The table below lists the maximum zone-centre phonon frequency without LO shift and mean nearest-neighbour distance of 7 crystals of three elements, all calculated with r2SCAN in the unnamed plane-wave code.

| crystal | max. phonon at Γ, no LO shift (cm⁻¹) | mean nearest-neighbour distance (Å) |
|---|---|---|
| HfSnSe4 (Imma) | 226 | 2.6891 |
| ZrGeTe (P4/nmm) | 241 | 2.8680 |
| BaWO4 (I4_1/a) | 938 | 1.9441 |
| Li2TiAl (Heusler) | 478 | 2.6725 |
| CdCO3 (R-3c) | 1404 | 1.4887 |
| GaInTe2 (I222) | 207 | 2.8851 |
| TaWN2 (Pmm2) | 603 | 2.2012 |

On the whole, maximum zone-centre phonon frequency without LO shift and mean nearest-neighbour distance move in opposite directions here: a higher maximum zone-centre phonon frequency without LO shift usually comes with a smaller mean nearest-neighbour distance. One exception is ZrGeTe. Its maximum zone-centre phonon frequency without LO shift is higher than that of HfSnSe4 (241 cm⁻¹ against 226 cm⁻¹), yet its mean nearest-neighbour distance is larger (2.8680 Å against 2.6891 Å). Of all entries, GaInTe2 has the lowest maximum zone-centre phonon frequency without LO shift and CdCO3 the highest, at 207 cm⁻¹ and 1404 cm⁻¹ respectively.